# Calculated bulk modulus, formation energy and maximum zone-centre phonon frequency without LO shift of crystals of space group C2/m

For 7 crystals of space group C2/m, the table gives bulk modulus, formation energy and maximum zone-centre phonon frequency without LO shift as calculated with PET-OMat-S+D3(BJ) in UPET 0.3.1.

| crystal | bulk modulus (GPa) | formation energy (eV/atom) | max. phonon at Γ, no LO shift (cm⁻¹) |
|---|---|---|---|
| Y2ScInN4 | 168.27 | −1.44 | 579 |
| InSbS | 20.53 | −0.35 | 269 |
| Sc4GaInN6 | 200.94 | −1.40 | 659 |
| Sb6Te8S | 25.59 | −0.15 | 170 |
| HfSn2Se6 | 36.46 | −0.66 | 237 |
| NbAsP | 129.64 | −0.60 | 367 |
| SbSeS | 36.50 | −0.27 | 455 |

The maximum zone-centre phonon frequency without LO shift is highest for Sc4GaInN6 and lowest for Sb6Te8S, at 659 cm⁻¹ and 170 cm⁻¹. Maximum zone-centre phonon frequency without LO shift and bulk modulus tend to rise together, with a higher maximum zone-centre phonon frequency without LO shift mostly paired with a higher bulk modulus. Exceptions exist. For InSbS, the maximum zone-centre phonon frequency without LO shift is 269 cm⁻¹ and the bulk modulus 20.53 GPa, for Sb6Te8S they are 170 cm⁻¹ and 25.59 GPa, so the maximum zone-centre phonon frequency without LO shift of InSbS is higher while its bulk modulus is lower.